Calculations with SevenNet-l3i5, run in SevenNet 0.13.0, provide the formation energy, volume per atom and density of the 8 crystals that contain lanthanum in the table below. We take the mean atomic mass from the chemical formula. No calculation is needed for it.

```
crystal     structure  mean atomic mass (u)  formation energy (eV/atom)  volume per atom (Å³)  density (g/cm³)
La5Ge3       P6_3/mcm                 114.1                      −0.716                 30.78             6.15
La2Te2S         P-3m1                 113.0                      −1.666                 36.24             5.18
Ba3LaSi8         Cmmm                  64.6                      −0.395                 24.36             4.41
Ba2LaNbO6      P4/mmm                  60.2                      −2.782                 17.02             5.88
La2LuScO6        P3m1                  59.4                      −3.401                 14.48             6.81
La2ZnSnO6      P4/mmm                  55.8                      −2.346                 13.29             6.97
LaGaO3           Imma                  51.3                      −2.677                 12.17             7.00
La3AlGa2O9      P-3m1                  48.5                      −2.850                 11.66             6.90
```

Of all entries, Ba3LaSi8 has the highest formation energy, at −0.395 eV/atom, and La2LuScO6 the lowest formation energy, at −3.401 eV/atom. The mean atomic mass and the formation energy tend to rise together: a higher mean atomic mass usually comes with a higher formation energy. Ba2LaNbO6 runs against this tendency: its mean atomic mass is higher than that of La2ZnSnO6 (60.2 u against 55.8 u), yet its formation energy is lower (−2.782 eV/atom against −2.346 eV/atom). On average, the formation energy is −2.811 eV/atom for the 5 crystals that contain oxygen and −0.926 eV/atom for the rest.